### Values of volume per atom, elastic constant C11 and elastic constant C12 in crystals of two elements

For 9 crystals of two elements, we calculated the volume per atom, elastic constant C11 and elastic constant C12 with SevenNet-l3i5+D3(BJ), using SevenNet 0.13.0. The results are collected in the table below.

| crystal | volume per atom (Å³) | C11 (GPa) | C12 (GPa) |
|---|---|---|---|
| CO2 (P4_2/mnm) | 14.3 | 6.4 | 8.3 |
| Bi2Se3 (R-3m) | 28.3 | 69.5 | 27.8 |
| HO (P4_12_12) | 7.7 | 76.7 | 17.6 |
| Sb2Se3 (R-3m) | 25.9 | 82.1 | 34.3 |
| HfSe2 (CdI2 type) | 24.5 | 100.3 | 30.0 |
| ZnS (wurtzite) | 19.5 | 115.5 | 61.0 |
| ZrS2 (CdI2 type) | 22.0 | 124.0 | 32.5 |
| Sn3N4 (Fd-3m) | 13.4 | 239.6 | 127.8 |
| Si3N4 (Fd-3m) | 8.3 | 582.4 | 258.4 |

Looking at the elastic constant C12, the largest value belongs to Si3N4 (258.4 GPa) and the smallest to CO2 (8.3 GPa). Crystals with a higher elastic constant C12 mostly show a higher elastic constant C11 too, although not every pair need follow this. One departure concerns Bi2Se3 and HO. With 27.8 GPa, Bi2Se3 has a higher elastic constant C12 than HO with 17.6 GPa, but its elastic constant C11 is lower: 69.5 GPa compared with 76.7 GPa.